The table lists the calculated mean nearest-neighbour distance and density of states near the Fermi level of 14 sheets that contain tellurium, obtained with PBEsol in CP2K 2026.2.

| crystal | mean nearest-neighbour distance (Å) | DOS within 0.2 eV of the Fermi level (states/eV per atom) |
|---|---|---|
| InAsTe2S | 2.7702 | 0.17 |
| MoTeO6 | 1.8468 | 0.21 |
| WTeO6 | 1.8575 | 0.24 |
| Ga2PbTe4 | 2.8876 | 0.27 |
| ZrTe2 | 2.8990 | 0.32 |
| GaGeSbTe4 | 2.9084 | 0.32 |
| TaMoTe4 | 2.7833 | 0.33 |
| In6Te6Se2S | 2.8159 | 0.34 |
| ZrSnTe4 | 2.9146 | 0.36 |
| NbWTe4 | 2.7879 | 0.37 |
| VWTe4 | 2.7268 | 0.47 |
| TaMo3Te8 | 2.7440 | 0.51 |
| NbMoTe4 | 2.7569 | 0.71 |
| NbTeS | 2.5826 | 1.15 |

Among these crystals, NbTeS has the highest density of states near the Fermi level, at 1.15 states/eV per atom, and InAsTe2S the lowest density of states near the Fermi level, at 0.17 states/eV per atom. The mean nearest-neighbour distance and the density of states near the Fermi level show no clear relation in this table. The 3 crystals that contain niobium have a mean density of states near the Fermi level of 0.74 states/eV per atom, the others one of 0.32 states/eV per atom. For InAsTe2S and NbMoTe4, the mean nearest-neighbour distance is almost the same (2.7702 Å, 2.7569 Å), while the density of states near the Fermi level differs clearly (0.17 states/eV per atom, 0.71 states/eV per atom).